## Crystals that contain tantalum, calculated formation energy and mean nearest-neighbour distance

I calculated the formation energy and mean nearest-neighbour distance for 7 crystals that contain tantalum with PBEsol, using VASP, and list the results below. I did not calculate the mean atomic mass. It follows from the chemical formula.

```
crystal	structure	formation energy (eV/atom)	mean nearest-neighbour distance (Å)	mean atomic mass (u)
Ta3NbGa4O16	C2	-2.508	1.929	48.78
CaTa2PbO6	I-42m	-2.535	2.131	70.52
ZrTaC2	Imma	-0.831	2.252	74.05
TaNbC2	Pmm2	-0.229	2.253	74.47
Ta3Mo3C2N	P3	-0.547	2.104	96.53
TaReTe2S2	Imm2	-0.577	2.499	114.41
TiTa2	Cmcm	0.070	2.814	136.59
```

I see a general tendency for formation energy and mean atomic mass to increase together. TaNbC2 and TaReTe2S2 go against this: TaNbC2 has the higher formation energy of the two (-0.229 eV/atom against -0.577 eV/atom), yet its mean atomic mass is lower (74.47 u against 114.41 u). The formation energy ranges from -2.535 eV/atom for CaTa2PbO6 to 0.070 eV/atom for TiTa2.